For each of 12 point defects in crystals that contain nitrogen, the workflow calculated the maximum atomic spin moment and maximum gap near the Fermi level with PBE, using VASP. The results are collected in the following table. The structures used here were relaxed beforehand with r2SCAN, a separate method from the one used for the properties.

```
crystal     crystal structure                                      defect  max. spin moment of an atom (μB)  max. gap near the Fermi level (eV)
ScAl2N3                P6_3mc                                     4.17% C                              0.32                               1.943
Hf3Ge3N8                 Imm2                   C-doped, cell of 28 atoms                              0.28                               0.254
Si5GeN8                    Pm                                      20% Ga                              0.31                               3.502
Ge3N4                   I-43d                   C-doped, cell of 28 atoms                              0.37                               0.872
Al2InN3                    Cm     far pair of C dopants, cell of 36 atoms                              0.30                               0.995
Li4HN                  I4_1/a                   C-doped, cell of 24 atoms                              0.34                               0.916
AlN                  wurtzite           Al interstitial, cell of 49 atoms                              0.04                               1.977
ScN               zinc blende                  Cd-doped, cell of 32 atoms                              0.10                               2.374
Ga3AlN4                  P3m1                Al vacancy, cell of 31 atoms                              0.50                               1.075
Sc2GaIn2N5                 Cm   N vacancy (site 2 of 5), cell of 29 atoms                              0.10                               1.158
ScAlN2                 Pna2_1                Al vacancy, cell of 31 atoms                              0.42                               2.122
Si2GeN4                    P1  Si vacancy (site 8 of 8), cell of 27 atoms                              0.64                               2.460
```

Among all entries, Si5GeN8 with 20% Ga shows the largest maximum gap near the Fermi level and C-doped Hf3Ge3N8 the smallest maximum gap near the Fermi level, with values of 3.502 eV and 0.254 eV respectively. In this table, maximum gap near the Fermi level and maximum atomic spin moment show no clear relation to each other.